In the table below are the density of states at the Fermi level and Fermi velocity of 6 crystals of space group P3m1. These values were not taken from elsewhere but calculated by us with r2SCAN in VASP 6.6.1. We list the mean atomic mass only for reference, since it follows from the chemical formula and not from the calculations.

```
crystal  mean atomic mass (u)  DOS at the Fermi level (states/eV per atom)  mean Fermi velocity (×10⁵ m/s)
TaWC2                      97                                          0.6                             3.9
WMoC2                      76                                          0.3                             3.3
ScBSb2                     75                                          0.7                             2.6
In2CO                      64                                          0.2                             4.3
ScBAs2                     51                                          0.6                             2.7
ScBP2                      29                                          0.5                             2.7
```

Looking across the table, the Fermi velocity and the density of states at the Fermi level mostly move in opposite directions, so that a higher Fermi velocity usually comes with a lower density of states at the Fermi level. The comparison between TaWC2 and ScBP2 runs the other way. Although the Fermi velocity of TaWC2 is higher, at 3.9 ×10⁵ m/s against 2.7 ×10⁵ m/s, its density of states at the Fermi level is higher, at 0.6 states/eV per atom against 0.5 states/eV per atom. Taking the mean density of states at the Fermi level separately, we obtain 0.6 states/eV per atom for the 3 crystals that contain boron and 0.4 states/eV per atom for all others. The values ScBP2 0.5 states/eV per atom, ScBAs2 0.6 states/eV per atom, ScBSb2 0.7 states/eV per atom show the density of states at the Fermi level rising with every step down the group of the one element that changes.